Computed Fermi velocity, formation energy and volume per atom of crystals that contain ruthenium

The table lists 10 crystals that contain ruthenium with their Fermi velocity, formation energy and volume per atom, calculated with PBE in VASP. The mean atomic mass needs no calculation beyond the formula itself.

```
crystal  structure  mean atomic mass (u)  mean Fermi velocity (×10⁵ m/s)  formation energy (eV/atom)  volume per atom (Å³)
Ni2RuSn    Heusler                    84                           1.530                       0.090                 13.89
Ni2RuSi    Heusler                    62                           1.722                      -0.056                 11.93
ScZn2Ru    Heusler                    69                           3.304                      -0.229                 15.57
TaCu2Ru     P4/mmm                   102                           3.480                      -0.020                 13.97
Al2FeRu     P4/mmm                    53                           3.486                      -0.479                 12.78
CuRu          R-3m                    82                           3.827                       0.295                 13.06
CoRu          R-3m                    80                           4.070                       0.192                 12.39
Ti2MnRu     P4/mmm                    63                           4.154                      -0.524                 13.94
MnRu     CsCl type                    78                           5.044                       0.022                 13.38
IrRu3         R-3m                   124                           6.025                       0.048                 13.99
```

A higher mean atomic mass tends to go with a higher formation energy in this table. TaCu2Ru and CoRu go against this tendency: TaCu2Ru has the higher mean atomic mass (102 u against 80 u), yet its formation energy, -0.020 eV/atom, is lower than that of CoRu, 0.192 eV/atom. IrRu3 and CuRu form a further exception: IrRu3 has the higher mean atomic mass (124 u against 82 u), yet its formation energy of 0.048 eV/atom is lower than the 0.295 eV/atom of CuRu. Of all entries, CuRu has the highest formation energy (0.295 eV/atom) and Ti2MnRu has the lowest (-0.524 eV/atom).